### Results for point defects in crystals that contain cadmium: substitution energy and maximum gap near the Fermi level

Values of substitution energy and maximum gap near the Fermi level for 11 point defects in crystals that contain cadmium are given below. They were calculated with the unnamed plane-wave code at the r2SCAN level.

```
crystal     crystal structure                      defect  substitution energy (eV)  max. gap near the Fermi level (eV)
CdCu2GeSe4              I-42m   P-doped, cell of 32 atoms                      0.90                                0.22
CdCuAgSiS4                I-4  Au-doped, cell of 32 atoms                      1.94                                1.16
MgCdSi2As4                I-4  Sn-doped, cell of 40 atoms                      1.92                                1.01
BeCdSn2As4              I-42m  Li-doped, cell of 40 atoms                      0.40                                0.26
Zn2CdO3                Cmc2_1  Ga-doped, cell of 24 atoms                     −0.62                                0.54
CdAg2SiS4              Pmn2_1  As-doped, cell of 32 atoms                      1.80                                0.59
Ga4CdO7                  C2/c  Ni-doped, cell of 24 atoms                      3.49                                1.44
ZnCdTe2                    Cm  Sb-doped, cell of 32 atoms                      2.52                                0.62
Cd2Sn2AsP3                 C2  Zn-doped, cell of 32 atoms                     −0.20                                0.60
CdSnP2                  I-42d  Ga-doped, cell of 32 atoms                      0.44                                0.61
GaCd2AgTe4              I-42m  Sn-doped, cell of 32 atoms                      1.17                                0.51
```

The maximum gap near the Fermi level and the substitution energy tend to increase together in this table. Ga-doped Zn2CdO3 and P-doped CdCu2GeSe4 go against this tendency. Ga-doped Zn2CdO3 has the larger maximum gap near the Fermi level of the two (0.54 eV against 0.22 eV). Yet its substitution energy is lower: −0.62 eV against 0.90 eV. Averaged over the 3 crystals that contain tin, the substitution energy is 0.21 eV. Over the remaining crystals it is 1.64 eV. Ni-doped Ga4CdO7 has the highest substitution energy in the table, at 3.49 eV. Ga-doped Zn2CdO3 has the lowest, at −0.62 eV. The maximum gap near the Fermi level is 0.59 eV for As-doped CdAg2SiS4 and 0.60 eV for Zn-doped Cd2Sn2AsP3, almost equal. The substitution energy, however, is 1.80 eV and −0.20 eV.

The energies below are for neutral defects, with atoms exchanged with the pure elements.